## Calculated volume per atom and lattice parameter c of crystals of space group Pnnm that contain arsenic

This table gives calculated volume per atom and lattice parameter c for 6 crystals of space group Pnnm that contain arsenic. The method is PET-MAD-S 1.6, and the calculations were done in UPET 0.3.1. The mean atomic mass comes from the formula alone, not from the calculations.

| crystal | volume per atom (Å³) | mean atomic mass (u) | c (Å) |
|---|---|---|---|
| FeAs2 | 14.988 | 68.6 | 2.87 |
| Ca3In2As4 | 25.877 | 72.2 | 4.31 |
| TiAs2 | 17.278 | 65.9 | 3.48 |
| OsAs2 | 17.228 | 113.4 | 3.06 |
| RuAs2 | 16.922 | 83.6 | 3.00 |
| NiAs2 | 16.314 | 69.5 | 3.59 |

In most pairs of crystals, the one with the larger volume per atom also has the larger lattice parameter c. Not every crystal fits. OsAs2 has the larger volume per atom (17.228 Å³, against 16.314 Å³ for NiAs2) but the smaller lattice parameter c (3.06 Å, against 3.59 Å).